### Formation energy, product of resistivity and mean free path and c-axis Drude plasma energy for a set of crystals that contain sodium

For 6 crystals that contain sodium, the formation energy, product of resistivity and mean free path and c-axis Drude plasma energy were calculated with PBEsol using GPAW 26.7.0. The results are given below. No calculation is involved in the mean atomic mass, which is determined by the formula.

\begin{tabular}{lrrrrr}
\hline
crystal & structure & formation energy (eV/atom) & mean atomic mass (u) & resistivity × mean free path (×10⁻¹⁶ Ω m²) & c-axis Drude plasma energy (eV) \\
\hline
NaAlGe & P4/nmm & -0.1903 & 40.9 & 63.12 & 0.44 \\
NaMgGe & P4/nmm & -0.1169 & 40.0 & 18.73 & 1.90 \\
NaZnGe & P4/nmm & -0.0917 & 53.7 & 16.97 & 2.54 \\
Na2Tl & P6/mmm & -0.0738 & 83.5 & 14.36 & 8.09 \\
Na2Li & P-3m1 & 0.0428 & 17.6 & 13.73 & 5.60 \\
NaRhGe3 & I4mm & -0.2320 & 68.8 & 11.19 & 4.73 \\
\hline
\end{tabular}

The c-axis Drude plasma energy ranges from 0.44 eV for NaAlGe to 8.09 eV for Na2Tl. As a rule, though with exceptions, the crystals with a larger product of resistivity and mean free path have a lower c-axis Drude plasma energy. The tendency does not hold for Na2Tl and NaRhGe3. The product of resistivity and mean free path of Na2Tl is larger, 14.36 ×10⁻¹⁶ Ω m² against 11.19 ×10⁻¹⁶ Ω m², but its c-axis Drude plasma energy, 8.09 eV, is higher than that of NaRhGe3, 4.73 eV.